**Computed density of states near the Fermi level and work function for films that contain molybdenum**

For 19 films that contain molybdenum we calculated the density of states near the Fermi level and work function with PBE, using GPAW 26.7.0. The results are collected in the table below.

```
crystal,crystal structure,film,DOS within 0.2 eV of the Fermi level (states/eV per atom),work function (eV)
TaMoO4(001),P2_1/c,7.4 Å,0.3,4.998
Co2MoB4(001),Immm,12.4 Å,0.4,4.996
MoB2(11-20),R-3m,9.1 Å,0.4,4.846
Ga5Mo2(100),P4/mbm,4.6 Å,0.5,4.243
MoP2(100),C2/m,7.4 Å,0.5,4.663
WMoC(001),P2_1/c,12.2 Å,0.6,4.231
GaMoSi(0001),P3_212,8.8 Å,0.7,4.073
AuMo6(111),–,"13 Å, Au at the surface",0.7,4.709
NbW2Mo(001),–,"9 Å, Nb at the surface",0.7,4.619
AlMo3(010),Immm,8.8 Å,0.9,4.710
RuMo(0001),–,"9 Å, Mo at the surface",0.9,4.937
TaMo(110),–,"9 Å, Mo at the surface",1.0,4.340
W4Mo(110),C2/m,4.2 Å,1.0,4.434
WMo(100),Cmmm,9.5 Å,1.0,4.017
Nb2WMo(010),Cmm2,6.9 Å,1.1,4.624
Ti3Co2Mo(110),Fmm2,4.3 Å,1.2,3.578
NbNi2Mo(001),–,"11 Å, Nb at the surface",1.2,4.171
NbMo(100),Cmmm,11.3 Å,1.3,3.728
W2Mo3(001),–,"8 Å, W at the surface",1.3,4.214
```

In general, the work function tends to be smaller where the density of states near the Fermi level is higher. This tendency is not without exceptions. Nb2WMo(010) has a higher density of states near the Fermi level than GaMoSi(0001) (1.1 states/eV per atom against 0.7 states/eV per atom), yet its work function is larger (4.624 eV against 4.073 eV). AlMo3(010) also departs from the trend when compared with Ga5Mo2(100), as it combines a higher density of states near the Fermi level (0.9 states/eV per atom versus 0.5 states/eV per atom) with a larger work function (4.710 eV versus 4.243 eV). The largest work function in the table is that of TaMoO4(001) (4.998 eV), and the smallest is that of Ti3Co2Mo(110) (3.578 eV).